# Table of density and volume per atom for crystals with the diamond structure

The table holds calculated density and volume per atom for 11 crystals with the diamond structure. The method was r2SCAN, and the program was the unnamed code.

<table>
<tr><th>crystal</th><th>density (g/cm³)</th><th>volume per atom (Å³)</th></tr>
<tr><td>Al</td><td>1.6</td><td>27.4</td></tr>
<tr><td>In</td><td>5.3</td><td>36.1</td></tr>
<tr><td>Mo</td><td>7.1</td><td>22.5</td></tr>
<tr><td>Ti</td><td>3.7</td><td>21.5</td></tr>
<tr><td>P</td><td>2.6</td><td>19.9</td></tr>
<tr><td>Hf</td><td>8.8</td><td>33.9</td></tr>
<tr><td>Ga</td><td>4.8</td><td>24.1</td></tr>
<tr><td>Pt</td><td>13.8</td><td>23.4</td></tr>
<tr><td>Cl</td><td>1.8</td><td>32.9</td></tr>
<tr><td>Au</td><td>11.7</td><td>28.0</td></tr>
<tr><td>As</td><td>4.5</td><td>27.9</td></tr>
</table>

The density and the volume per atom show no clear relation in this table. The density follows from two numbers: the mean atomic mass and the volume per atom. Take mass (u) over volume (Å³) and multiply by 1.6605 to obtain g/cm³.